### Summary of calculated volume per atom, formation energy and density of states near the Fermi level in crystals of two elements

Below are 13 crystals of two elements with their volume per atom, formation energy and density of states near the Fermi level, each calculated with PBEsol using Quantum ESPRESSO.

| crystal | volume per atom (Å³) | formation energy (eV/atom) | DOS within 0.2 eV of the Fermi level (states/eV per atom) |
|---|---|---|---|
| MoB (I4_1/amd) | 10.139 | -0.5699 | 0.33 |
| Ni7W (Fm-3m) | 10.995 | 0.0053 | 1.05 |
| NiCu4 (R-3m) | 11.044 | 0.0007 | 0.48 |
| RhRu (C2) | 13.407 | 0.0062 | 0.93 |
| V3Sn (Pm-3n) | 14.693 | -0.1126 | 1.47 |
| MgAl3 (Cmmm) | 17.492 | 0.0075 | 0.38 |
| Al2Au (antifluorite) | 18.014 | -0.4479 | 0.30 |
| Si9Pb (Imm2) | 21.477 | 0.1216 | 0.07 |
| Al2Pb (CdI2 type) | 21.924 | 0.2385 | 0.48 |
| NaSn2 (Fmmm) | 26.992 | -0.1298 | 0.43 |
| CaLi2 (cubic Laves) | 27.205 | -0.0183 | 0.82 |
| Ge2Pb (P-3m1) | 28.527 | 0.2188 | 0.15 |
| CaBi2 (Cmcm) | 29.853 | -0.5941 | 0.38 |

Across the table, the formation energy does not follow the volume per atom in any obvious way.